Crystals of three elements: volume per atom, bulk modulus and Debye temperature

Here are 13 crystals of three elements with their volume per atom, bulk modulus and Debye temperature. The values were calculated with SevenNet-0+D3(BJ), using SevenNet 0.13.0.

```
crystal    structure  volume per atom (Å³)  bulk modulus (GPa)  elastic Debye temperature (K)
Sc4AlN5         C2/m                10.613              230.07                          788.0
Ru4SiGe3          R3                13.672              152.40                          285.6
HfGeO4          C2/m                12.891              145.67                          323.7
CdTiO3           R3c                11.489              132.27                          433.0
MgSiO3          C2/m                10.022              117.92                          758.2
Ga2BP3            Pm                16.755               91.55                          376.4
Al2InP3         Imm2                21.813               85.79                          368.6
Be4CdSe5       I-4m2                18.809               67.05                          290.4
Al2InAs3        Imm2                24.477               62.94                          270.6
Na2Nb4O11       C2/m                14.736               54.53                          327.4
SrTeO3        P2_1/m                16.349               44.19                          256.3
Sr2I2O          Cmmm                30.059               33.25                          187.8
K2NiO2        I4/mmm                19.723               29.14                          267.5
```

The bulk modulus is highest for Sc4AlN5 (230.07 GPa) and lowest for K2NiO2 (29.14 GPa). As a rough guide, the crystals whose bulk modulus is higher are mostly the ones whose volume per atom is smaller. Compare Al2InP3 with SrTeO3: the bulk modulus is 85.79 GPa for Al2InP3 and 44.19 GPa for SrTeO3, so Al2InP3 has the higher bulk modulus. Even so, its volume per atom of 21.813 Å³ is larger than the 16.349 Å³ of SrTeO3.